Gallium-doped crystals compared by distance to the site's neighbours and change in volume per atom

For 10 gallium-doped crystals, we calculated the distance to the site's neighbours and change in volume per atom with HSE06 in the unnamed plane-wave code, and the results are listed in the table.

```json
[
  {"crystal": "CuSn", "crystal structure": "NiAs type", "defect": "Ga-doped, cell of 32 atoms", "mean distance to neighbours (Å)": 2.643, "change in volume (%)": -1.279},
  {"crystal": "In2CdO4", "crystal structure": "spinel", "defect": "Ga-doped, cell of 56 atoms", "mean distance to neighbours (Å)": 2.034, "change in volume (%)": -1.209},
  {"crystal": "CdO", "crystal structure": "rock salt", "defect": "Ga-doped, cell of 32 atoms", "mean distance to neighbours (Å)": 2.073, "change in volume (%)": -0.935},
  {"crystal": "La3SnO3", "crystal structure": "C2/m", "defect": "Ga-doped, cell of 28 atoms", "mean distance to neighbours (Å)": 3.852, "change in volume (%)": -0.907},
  {"crystal": "Sc3InN", "crystal structure": "Pm-3m", "defect": "Ga-doped, cell of 35 atoms", "mean distance to neighbours (Å)": 3.108, "change in volume (%)": -0.792},
  {"crystal": "Ag2GeS3", "crystal structure": "Cmc2_1", "defect": "Ga-doped, cell of 36 atoms", "mean distance to neighbours (Å)": 2.295, "change in volume (%)": -0.381},
  {"crystal": "La2MgZn3Al4", "crystal structure": "P-4m2", "defect": "Ga-doped, cell of 30 atoms", "mean distance to neighbours (Å)": 2.611, "change in volume (%)": -0.053},
  {"crystal": "AlCu", "crystal structure": "C2/m", "defect": "Ga-doped, cell of 30 atoms", "mean distance to neighbours (Å)": 2.744, "change in volume (%)": 0.109},
  {"crystal": "Hf3Si2", "crystal structure": "P4/mbm", "defect": "Ga-doped, cell of 30 atoms", "mean distance to neighbours (Å)": 2.769, "change in volume (%)": 0.394},
  {"crystal": "In2Si2O7", "crystal structure": "Fd-3m", "defect": "Ga-doped, cell of 44 atoms", "mean distance to neighbours (Å)": 1.963, "change in volume (%)": 2.162}
]
```

Sorting the table by distance to the site's neighbours does not put the change in volume per atom in any recognisable order. The largest change in volume per atom in the table belongs to Ga-doped In2Si2O7, at 2.162 %, and the smallest to Ga-doped CuSn, at -1.279 %.